# Maximum atomic spin moment, electron affinity and ionisation energy for sheets that contain chlorine

We calculated the maximum atomic spin moment, electron affinity and ionisation energy of 7 sheets that contain chlorine with r2SCAN+rVV10, using VASP, and the results are listed below. Structure relaxation was done beforehand, using rev-vdW-DF2.

| crystal | form | max. spin moment of an atom (μB) | electron affinity (eV) | ionisation energy (eV) |
|---|---|---|---|---|
| TiCl3 | 2 layers | 0.90 | 5.3 | 5.585 |
| VClO | 2 layers | 1.87 | 5.4 | 5.597 |
| CrClO | single layer | 2.91 | 4.9 | 6.443 |
| Ag2ReCl6 | 2 layers | 2.46 | 5.2 | 6.722 |
| Ni2BrCl3 | single layer | 1.57 | 5.0 | 6.930 |
| MnCdCl4 | 2 layers | 4.54 | 3.9 | 6.977 |
| CrCl3 | 2 layers | 2.95 | 4.9 | 7.369 |

The maximum atomic spin moment ranges from 0.90 μB for TiCl3 up to 4.54 μB for MnCdCl4. Crystals with a larger maximum atomic spin moment tend to have a smaller electron affinity, though not in every case. Compare VClO with TiCl3: VClO has a larger maximum atomic spin moment (1.87 μB versus 0.90 μB), and still its electron affinity of 5.4 eV is larger than the 5.3 eV of TiCl3.